The following table gives the calculated elastic constant C33, elastic constant C11 and bulk modulus for each of 14 crystals of three elements. All values were obtained with GFN1-xTB in tblite 0.8.0.

| crystal | structure | C33 (GPa) | C11 (GPa) | bulk modulus (GPa) |
|---|---|---|---|---|
| In3TlAs4 | P3m1 | 88.10 | 71.89 | 49.06 |
| AlGa5As6 | P3m1 | 86.04 | 83.66 | 46.67 |
| AlInP2 | I-42d | 102.24 | 95.81 | 69.80 |
| Ga5SbAs4 | I-4m2 | 81.69 | 97.66 | 55.94 |
| In5AsP4 | R3m | 105.51 | 99.54 | 64.52 |
| Al4GaP5 | I-4 | 97.23 | 105.53 | 64.05 |
| Si6GeSn3 | R3m | 135.01 | 106.95 | 68.79 |
| AlInP2 | P3m1 | 136.37 | 110.39 | 68.53 |
| Al5As3P2 | R3m | 126.62 | 119.26 | 68.25 |
| Ga2InP3 | P6_3mc | 153.80 | 119.61 | 72.31 |
| NbMoS4 | R3m | 91.52 | 131.94 | 52.62 |
| CdPb4Se5 | I4/mmm | 122.16 | 133.76 | 75.24 |
| TaMo3S8 | P-6m2 | 86.78 | 149.48 | 55.55 |
| NbRu3O8 | R-3 | 230.18 | 179.72 | 145.27 |

A higher bulk modulus is generally accompanied by a higher elastic constant C33 in this table. Consider, as a counterexample, AlInP2 (I-42d) and Al5As3P2. The bulk modulus is 69.80 GPa for AlInP2 (I-42d) and 68.25 GPa for Al5As3P2, whereas the elastic constant C33 is 102.24 GPa and 126.62 GPa, so the elastic constant C33 of AlInP2 (I-42d) is lower despite its higher bulk modulus. The bulk modulus is highest for NbRu3O8, which reaches 145.27 GPa, and lowest for AlGa5As6, which has 46.67 GPa.